The table lists substitution energy and maximum atomic spin moment for 13 point defects in crystals that contain copper, all calculated with PBEsol in VASP.

| crystal | crystal structure | defect | substitution energy (eV) | max. spin moment of an atom (μB) |
|---|---|---|---|---|
| Cr2CuS4 | spinel | Li-doped, cell of 28 atoms | -1.0 | 2.635 |
| Cr2CuSe4 | spinel | Zn-doped, cell of 28 atoms | -0.5 | 2.799 |
| InCuSe2 | I-42d | Ti-doped, cell of 32 atoms | -0.5 | 0.686 |
| LaCoCuSi2 | I-4m2 | Zn-doped, cell of 25 atoms | -0.1 | 0.434 |
| MnCu2SnS4 | I-42m | Cd-doped, cell of 32 atoms | 0.0 | 3.955 |
| Al2Cu | P-3m1 | Fe-doped, cell of 27 atoms | 0.2 | 1.506 |
| CrCuS2 | R3m | Pd-doped, cell of 28 atoms | 0.3 | 2.779 |
| TaCu3S4 | P-43m | Ni-doped, cell of 32 atoms | 0.5 | 0.584 |
| GaCuSe2 | I-42d | V-doped, cell of 32 atoms | 0.7 | 1.853 |
| Mg6GaCu | Amm2 | Mn-doped, cell of 32 atoms | 0.7 | 3.397 |
| NiCu6Pt | P4/mmm | Fe-doped, cell of 32 atoms | 1.3 | 2.829 |
| ZnCu2SiS4 | Pmn2_1 | In-doped, cell of 32 atoms | 1.6 | 0.233 |
| Fe2CuO4 | spinel | Au-doped, cell of 28 atoms | 2.7 | 1.352 |

The substitution energy ranged from -1.0 eV for Li-doped Cr2CuS4 to 2.7 eV for Au-doped Fe2CuO4. The data gave no sign of a clear link between substitution energy and maximum atomic spin moment. A mean substitution energy of -0.4 eV was found for the 3 crystals that contain chromium, and of 0.7 eV for the others. Each defect was neutral, and its energy was calculated for exchange of atoms with the pure elements.